Crystals that contain bromine: bulk modulus and volume per atom

Calculated bulk modulus and volume per atom for 7 crystals that contain bromine. Method: PET-MAD-S 1.6. Code: UPET.

```
crystal    structure  bulk modulus (GPa)  volume per atom (Å³)
Ru2PS2Br        P2_1               146.2                16.399
Ca4BrClF6         Pm                45.2                17.378
Li4BrCl3       Pm-3m                33.8                17.708
Sc2PBr        P4/mmm                81.9                18.663
Cu3AgBr4       P-43m                45.9                24.270
NaSr2CBr        P4mm                20.6                29.603
CsSnI2Br        Pmmm                16.7                43.809
```

Bulk modulus runs from 16.7 GPa for CsSnI2Br up to 146.2 GPa for Ru2PS2Br. As volume per atom goes up, bulk modulus mostly goes down. A few rows do not fit.

Not all pairs follow. For Sc2PBr, volume per atom is 18.663 Å³ and bulk modulus is 81.9 GPa. For Ca4BrClF6, volume per atom is 17.378 Å³ and bulk modulus is 45.2 GPa. So the larger volume per atom comes with the higher bulk modulus here. Cu3AgBr4 and Li4BrCl3 are another exception. Cu3AgBr4 has the larger volume per atom (24.270 Å³ against 17.708 Å³), but its bulk modulus is higher (45.9 GPa against 33.8 GPa).